For this exercise we took 10 point defects in crystals that contain cobalt and calculated their defect formation energy and density of states near the Fermi level with PBE, using VASP. The results are in the table.

```
crystal      crystal structure                                                                 defect  defect formation energy (eV)  DOS within 0.4 eV of the Fermi level (states/eV per atom)
MnCo2Ge                Heusler                                           Ge vacancy, cell of 31 atoms                           3.4                                                      0.531
HfCo2Si2                I4/mmm  Si vacancy, −1.5% biaxial strain in the (001) plane, cell of 24 atoms                           3.3                                                      0.708
CoAs                      Pnma                                           As vacancy, cell of 31 atoms                           1.7                                                      0.584
CoNiCu                    P3m1                                           Ni vacancy, cell of 26 atoms                           1.6                                                      1.118
Fe3CoNi3Pt5               P2/m             Ni vacancy (next to 1 Co, 4 Fe and 7 Pt), cell of 23 atoms                           1.5                                                      0.890
YGa5Co                  P4/mmm                                      Co interstitial, cell of 29 atoms                           0.6                                                      0.404
Co3NiSi8                I4/mmm                                      Ni interstitial, cell of 25 atoms                           0.1                                                      0.238
Fe7Co                    Im-3m                                    Fe-on-Co antisite, cell of 32 atoms                           0.0                                                      0.825
Co3Ag3Sn2                 R-3m                            Co vacancy (11-fold site), cell of 31 atoms                          −0.2                                                      0.807
ScTaCo2                 P4/mmm                                       H interstitial, cell of 33 atoms                          −0.5                                                      0.854
```

We also compared the density of states near the Fermi level with the defect formation energy, but in this table the two showed no clear relation. Of all the crystals, the Ge vacancy in MnCo2Ge had the highest defect formation energy (3.4 eV), while the H interstitial in ScTaCo2 had the lowest (−0.5 eV).

The defects we considered were neutral. Their energies referred to atoms exchanged with the pure elements.